The volume per atom and density of crystals that contain niobium

Calculations with PBE in VASP supplied the volume per atom and density for the 9 crystals that contain niobium listed here.

| crystal | volume per atom (Å³) | density (g/cm³) |
|---|---|---|
| NbWB4 (P-6m2) | 9.56 | 9.268 |
| TiTaNbC3 (P3m1) | 10.91 | 9.072 |
| Ta2NbN3 (R32) | 10.94 | 12.570 |
| Nb3CN2 (Immm) | 11.00 | 8.023 |
| LiNbO2 (P-3m1) | 11.02 | 4.965 |
| Nb2Mo4N3 (C2/m) | 12.74 | 8.857 |
| NbV2Si6 (C222) | 13.48 | 4.971 |
| KNbF6 (P4_2/mcm) | 17.84 | 2.862 |
| Y2NbTe2S (P-3m1) | 24.20 | 6.381 |

The table points to an inverse tendency: the density mostly declines as the volume per atom grows. The trend fails for Y2NbTe2S against LiNbO2: Y2NbTe2S leads in volume per atom (24.20 Å³ against 11.02 Å³), but its density is higher (6.381 g/cm³ against 4.965 g/cm³). Density is the mean atomic mass divided by the volume per atom. For Y2NbTe2S the mean atomic mass is 93.0 u, while for LiNbO2 it is 33.0 u, and this difference more than compensates for the larger volume per atom of Y2NbTe2S, making it the denser crystal. Among these crystals, Ta2NbN3 has the highest density, at 12.570 g/cm³, and KNbF6 the lowest, at 2.862 g/cm³.